For 15 crystals that contain bismuth, the effective electron mass, volume per atom and minimum direct gap were calculated with PBEsol in VASP. The values are collected in the following table.

| crystal | electron mass (mₑ) | volume per atom (Å³) | minimum direct gap (eV) |
|---|---|---|---|
| Al3BiO6 (R3) | 0.603 | 10.0 | 2.8 |
| ScAl2BiO6 (R3) | 0.587 | 10.4 | 3.0 |
| Ga2InBiO6 (R3) | 0.429 | 11.6 | 2.5 |
| NaZr2BiO6 (P4mm) | 0.863 | 14.2 | 2.8 |
| BaBiAsO6 (P312) | 0.470 | 15.4 | 1.8 |
| TiPbBi2O6 (Pmm2) | 0.549 | 16.8 | 1.5 |
| KBiO2 (R-3m) | 0.339 | 17.2 | 1.7 |
| Ta2BiPS4O4 (Cm) | 0.903 | 18.9 | 2.3 |
| Ta2BiPSe4O4 (Cm) | 0.543 | 20.4 | 1.5 |
| NaBiS2 (I4_1/amd) | 0.143 | 22.9 | 0.9 |
| LiBiTeSe (Pmn2_1) | 0.288 | 26.8 | 1.0 |
| In2BiSe4 (P4/nnc) | 0.281 | 29.6 | 1.6 |
| SrCaMg4Bi4 (P2/m) | 0.039 | 30.4 | 0.5 |
| Cs2CuBiBr6 (Fm-3m) | 0.276 | 32.4 | 1.5 |
| KCaBi (P4/nmm) | 0.158 | 39.7 | 1.1 |

A crystal with a larger minimum direct gap usually has a smaller volume per atom, with some exceptions. The comparison of Cs2CuBiBr6 with NaBiS2 departs from the trend: the minimum direct gap is 1.5 eV for Cs2CuBiBr6 and 0.9 eV for NaBiS2, but the volume per atom is 32.4 Å³ and 22.9 Å³, so Cs2CuBiBr6 has the larger value. A further exception is Ta2BiPS4O4 against TiPbBi2O6: its minimum direct gap is larger (2.3 eV against 1.5 eV), yet its volume per atom is larger (18.9 Å³ against 16.8 Å³). Splitting the table by whether the crystals contain oxygen gives a mean volume per atom of 15.0 Å³ for those 9 and 30.3 Å³ for the rest.